A table of magnesium-doped crystals with their density of states near the Fermi level and distance to the site's neighbours

The table lists 9 magnesium-doped crystals with their density of states near the Fermi level and distance to the site's neighbours. All values were calculated with PBEsol in VASP.

```
crystal,crystal structure,defect,DOS within 0.4 eV of the Fermi level (states/eV per atom),mean distance to neighbours (Å)
Ag3Sb,Pmm2,"Mg-doped, cell of 32 atoms",0.27,3.01
TiTaAl6,Cmmm,"Mg-doped, cell of 32 atoms",0.30,2.88
TiTa3C4,P4/mmm,"Mg-doped, cell of 32 atoms",0.27,2.24
In2Au3Pd6Bi,I4/mmm,"Mg-doped, cell of 24 atoms",0.41,2.90
TiCo,CsCl type,"Mg-doped, cell of 32 atoms",1.00,2.62
CaRh2,cubic Laves,"Mg-doped, cell of 24 atoms",0.99,3.05
TiBe12,I4/mmm,"Mg-doped, cell of 52 atoms",0.19,2.71
CaCuP,P6_3/mmc,"Mg-doped, cell of 24 atoms",0.33,2.41
Li3Au,Fm-3m,"Mg-doped, cell of 32 atoms",0.34,2.76
```

These crystals show no clear relation between density of states near the Fermi level and distance to the site's neighbours. Of all the crystals here, Mg-doped CaRh2 has the largest distance to the site's neighbours: 3.05 Å. At the other end sits Mg-doped TiTa3C4, with 2.24 Å.